Shown below are 10 crystals that contain silicon with their elastic constant C11 and elastic constant C12. All values were calculated with PET-OMAD-S using UPET.

| crystal | structure | C11 (GPa) | C12 (GPa) |
|---|---|---|---|
| SiGe3Sn2N8 | R-3m | 453 | 140.43 |
| HfSiO4 | I4_1/a | 453 | 193.94 |
| Si7PbC8 | R3m | 408 | 106.36 |
| HfSi5N8 | F-43m | 384 | 234.15 |
| Pd2Pt2SiGe3 | I4mm | 240 | 70.15 |
| TiWSi2 | P-6m2 | 201 | 136.43 |
| Si13Sn | R3 | 150 | 52.82 |
| SiGe | wurtzite | 144 | 50.17 |
| SrMg4Si3 | P4/mmm | 104 | 18.90 |
| SiSe2 | I-42d | 40 | -1.99 |

The highest elastic constant C12 in the table belongs to HfSi5N8 (234.15 GPa), the lowest to SiSe2 (-1.99 GPa). Crystals with a higher elastic constant C11 tend to have a higher elastic constant C12 as well. One counterexample is SiGe3Sn2N8, whose elastic constant C11 of 453 GPa is higher than that of HfSi5N8 (384 GPa), although its elastic constant C12, 140.43 GPa, is lower than the 234.15 GPa of HfSi5N8.